Results for crystals of space group I4/mcm: Debye temperature, Poisson's ratio, mean nearest-neighbour distance and elastic constant C12

Below are 13 crystals of space group I4/mcm. For each, the Debye temperature, Poisson's ratio, mean nearest-neighbour distance and elastic constant C12 were calculated. The calculations used SevenNet-0 in SevenNet.

```
crystal	elastic Debye temperature (K)	Poisson's ratio	mean nearest-neighbour distance (Å)	C12 (GPa)
Ir3Ge	228.7	0.4150	2.5451	234.3
CoMo2	271.8	0.4236	2.4843	230.8
Ta2Co	217.3	0.4215	2.5736	214.9
V2Co	361.2	0.3997	2.4057	187.8
Th2Al	143.4	0.3950	3.0992	71.6
In2Co	187.8	0.3568	2.7054	52.3
SrS2	238.8	0.3411	2.4509	42.2
Ba3HfO5	249.5	0.3019	2.3184	27.8
KBa4Bi3O	140.5	0.2799	2.9754	17.4
KBa4P3O	188.0	0.2970	2.6957	16.5
Na2Zn	206.2	0.3242	2.9944	14.6
KBa4Sb3O	138.1	0.2916	2.9018	9.3
Cs3MgBr5	97.8	0.3008	3.0483	6.5
```

Where the elastic constant C12 is higher, the Poisson's ratio is mostly higher too. KBa4Bi3O is an exception. Its elastic constant C12 is higher than that of Cs3MgBr5, 17.4 GPa against 6.5 GPa. Yet its Poisson's ratio is lower, 0.2799 against 0.3008. Averaged over the 4 crystals that contain cobalt, the elastic constant C12 is 171.5 GPa. Averaged over the others, it is 48.9 GPa.